Density and volume per atom of crystals of space group P6_3/mmc

Ran 16 crystals of space group P6_3/mmc in the chgnet package with CHGNet 0.3.0. The table lists the resulting density and volume per atom.

```
crystal   density (g/cm³)  volume per atom (Å³)
Cs3Sb                 3.8                  56.5
Rb3Sb                 3.1                  50.2
Na3Sb                 2.6                  30.4
Mg3Cd                 3.5                  22.0
Ga2InAu2             10.2                  21.1
InC                   6.4                  16.4
InCuO2                6.2                  14.1
TaMn2                12.3                  13.1
Fe2Mo                 9.5                  12.1
Fe3Mo                 9.3                  11.8
ScAl3C3               3.3                  11.7
GaCuO2                6.0                  11.4
Co2Si                 7.5                  10.7
V4AlC3                5.2                  10.6
AlCuO2                5.0                  10.2
LiNbO2                5.5                  10.0
```

No clear link between volume per atom and density in this table. To get density, divide the mean atomic mass (u) by the volume per atom (Å³). Then multiply by 1.6605. The result is in g/cm³.